The mean nearest-neighbour distance, surface energy and density of states near the Fermi level in this table were calculated for 7 films with (10-10) faces with PBEsol. The calculations were run in VASP.

| crystal | crystal structure | film | mean nearest-neighbour distance (Å) | surface energy (J/m²) | DOS within 0.2 eV of the Fermi level (states/eV per atom) |
|---|---|---|---|---|---|
| Ti3CN2(10-10) | P-3m1 | 10.4 Å | 2.0059 | 3.36 | 0.383 |
| HfNb2CN2(10-10) | P-3m1 | 5.5 Å | 2.0302 | 2.70 | 0.481 |
| NbN(10-10) | NiAs type | 5.0 Å | 2.1153 | 2.28 | 0.610 |
| CoCu(10-10) | P-3m1 | 4.3 Å | 2.4150 | 2.16 | 0.891 |
| InAuO2(10-10) | R-3m | 4.8 Å | 2.0207 | 1.37 | 0.945 |
| RhPb(10-10) | P6/mmm | 8.2 Å | 2.7117 | 1.06 | 0.832 |
| Ag(10-10) | P6_3/mmc | 7.4 Å | 2.8297 | 1.03 | 0.267 |

At 2.8297 Å, the mean nearest-neighbour distance of Ag(10-10) is the largest listed here. The smallest value, 2.0059 Å, is that of Ti3CN2(10-10). Crystals with a larger mean nearest-neighbour distance mostly have a lower surface energy.

NbN(10-10) goes against this trend. Its mean nearest-neighbour distance is larger than that of InAuO2(10-10), 2.1153 Å against 2.0207 Å. Yet its surface energy is higher, 2.28 J/m² against 1.37 J/m². Ti3CN2(10-10) and InAuO2(10-10) have nearly the same mean nearest-neighbour distance, 2.0059 Å and 2.0207 Å, but clearly different surface energies, 3.36 J/m² and 1.37 J/m².